I ran rev-vdW-DF2 calculations in VASP for 7 crystals that contain selenium, and the table gives their formation energy and net spin moment per atom.

```json
[
  {"crystal": "ReSnSe4 (P3m1)", "formation energy (eV/atom)": -0.09, "net moment per atom (μB)": 0.146},
  {"crystal": "Cr2TeSe (P4mm)", "formation energy (eV/atom)": -0.11, "net moment per atom (μB)": 0.163},
  {"crystal": "V3WTe6Se2 (P3m1)", "formation energy (eV/atom)": -0.32, "net moment per atom (μB)": 0.203},
  {"crystal": "Mn2TeSeS2 (P2/m)", "formation energy (eV/atom)": -0.51, "net moment per atom (μB)": 0.893},
  {"crystal": "Cr4Se3Cl4O (Pmm2)", "formation energy (eV/atom)": -0.90, "net moment per atom (μB)": 1.003},
  {"crystal": "ZrVSe3S (P3m1)", "formation energy (eV/atom)": -1.04, "net moment per atom (μB)": 0.178},
  {"crystal": "Ti2VSe4S2 (P3m1)", "formation energy (eV/atom)": -1.10, "net moment per atom (μB)": 0.108}
]
```

Of the crystals in the table, ReSnSe4 has the highest formation energy, at -0.09 eV/atom, and Ti2VSe4S2 has the lowest formation energy, at -1.10 eV/atom. Knowing the formation energy of a crystal in this set says little about its net spin moment per atom. Averaged over the 3 crystals that contain sulfur, the formation energy is -0.88 eV/atom. For the rest it is -0.35 eV/atom.